## Defect formation energy and gap between filled and empty levels of point defects in crystals that contain magnesium

Below, 9 point defects in crystals that contain magnesium are listed together with their defect formation energy and gap between filled and empty levels. All values were computed in VASP 6.6.1 with r2SCAN.

```
crystal     crystal structure                                             defect  defect formation energy (eV)  gap between filled and empty levels (eV)
MgF2                   rutile                        F vacancy, cell of 23 atoms                         1.551                                      1.09
MgCdSiSnO6                 R3                       Mg vacancy, cell of 69 atoms                         8.941                                      0.00
MgTiO3                   C2/m          O vacancy (5-fold site), cell of 29 atoms                         6.567                                      0.73
MgZn5O6                  C222         Zn vacancy (site 3 of 3), cell of 23 atoms                         6.017                                      0.00
MgGeCS                   Pmm2                        S vacancy, cell of 31 atoms                         2.924                                      0.90
Mg3AlGaO6                 R3m                  Al interstitial, cell of 45 atoms                         2.427                                      0.00
MgBe2As2                P-3m1                Be-on-Mg antisite, cell of 45 atoms                         1.938                                      0.83
Mg2Zn5O7                  R3m  Zn-on-Mg antisite (site 1 of 2), cell of 42 atoms                         2.439                                      1.44
MgTe                NiAs type                   O interstitial, cell of 49 atoms                        -1.694                                      1.54
```

Gap between filled and empty levels and defect formation energy are negatively correlated in this set: crystals whose gap between filled and empty levels is larger mostly have a lower defect formation energy. The O vacancy in MgTiO3 and the Al interstitial in Mg3AlGaO6 run counter to this tendency. With 0.73 eV, the O vacancy in MgTiO3 has a larger gap between filled and empty levels than the Al interstitial in Mg3AlGaO6 with 0.00 eV, but a higher defect formation energy: 6.567 eV compared with 2.427 eV. The tendency is also not followed by the Zn-on-Mg antisite in Mg2Zn5O7 relative to the Be-on-Mg antisite in MgBe2As2. The gap between filled and empty levels is larger for the Zn-on-Mg antisite in Mg2Zn5O7 (1.44 eV) than for the Be-on-Mg antisite in MgBe2As2 (0.83 eV), whereas the defect formation energy is higher for the Zn-on-Mg antisite in Mg2Zn5O7 (2.439 eV) than for the Be-on-Mg antisite in MgBe2As2 (1.938 eV). For the crystals that contain oxygen, 5 in number, the gap between filled and empty levels averages 0.43 eV. The others average 1.09 eV.